Change in volume per atom and gap between filled and empty levels of point defects in crystals that contain caesium

The table below lists the change in volume per atom and gap between filled and empty levels of 6 point defects in crystals that contain caesium, all calculated with r2SCAN in VASP.

```
crystal   crystal structure                      defect  change in volume (%)  gap between filled and empty levels (eV)
CsHgSb             P6_3/mmc                    12.5% Sn                 0.104                                     0.000
CsRbIBr              P4/mmm  Cl-doped, cell of 32 atoms                -0.580                                     4.440
CsAg2Br3               Cmcm   S-doped, cell of 24 atoms                -2.773                                     0.308
CsGeI3                  R3m                     4.76% S                -4.913                                     0.000
CsCdF3     cubic perovskite  Ba-doped, cell of 40 atoms                 0.932                                     0.000
Cs3TaO8               I-42m  Cl-doped, cell of 24 atoms                10.048                                     1.169
```

Between the change in volume per atom and the gap between filled and empty levels there is no clear relation in this table.